This report covers 17 crystals of three elements. Their mean nearest-neighbour distances were obtained from PET-MAD-S 1.6 calculations carried out with UPET. The mean atomic mass in the table is not a result of the calculations but follows directly from the formula.

| crystal | structure | mean atomic mass (u) | mean nearest-neighbour distance (Å) |
|---|---|---|---|
| NiCuO2 | I4_122 | 38.56 | 1.8795 |
| AlGa6P7 | R3m | 47.30 | 2.3588 |
| ZrPbH3 | Cmcm | 60.29 | 1.9768 |
| YOF | R-3m | 41.30 | 2.3187 |
| Ga2Cd3Pt3 | Pmm2 | 132.74 | 2.7080 |
| Y2PF3 | Cmmm | 44.30 | 2.2728 |
| NaBiSe2 | R-3m | 97.48 | 2.9859 |
| YGaAs2 | P-4m2 | 77.12 | 2.5811 |
| MgAl2O4 | R3m | 20.32 | 1.8608 |
| Zr4BN3 | Pm-3m | 52.22 | 2.3346 |
| CsLaS2 | R-3m | 83.98 | 3.0710 |
| Ca2BrF3 | R3m | 36.18 | 2.3862 |
| K4BrCl3 | Pm-3m | 42.83 | 3.1878 |
| LiNO3 | R-3c | 13.79 | 1.4281 |
| Cu2AgSn | R3m | 88.42 | 2.6280 |
| AlTlSe2 | I4/mcm | 97.33 | 2.6103 |
| SrAgBi | P6_3/mmc | 134.82 | 3.0744 |

Sorted from the largest mean nearest-neighbour distance to the smallest mean nearest-neighbour distance, the list starts with K4BrCl3 at 3.1878 Å and ends with LiNO3 at 1.4281 Å. Most crystals with a larger mean nearest-neighbour distance also show a higher mean atomic mass, but this holds as a tendency rather than a rule. The tendency does not hold for K4BrCl3 and AlTlSe2. The mean nearest-neighbour distance of K4BrCl3 is larger, 3.1878 Å compared with 2.6103 Å, but its mean atomic mass, 42.83 u, is lower than that of AlTlSe2, 97.33 u. The mean nearest-neighbour distance of CsLaS2 (3.0710 Å) is very close to that of SrAgBi (3.0744 Å), while the mean atomic mass is clearly different: 83.98 u for CsLaS2 and 134.82 u for SrAgBi.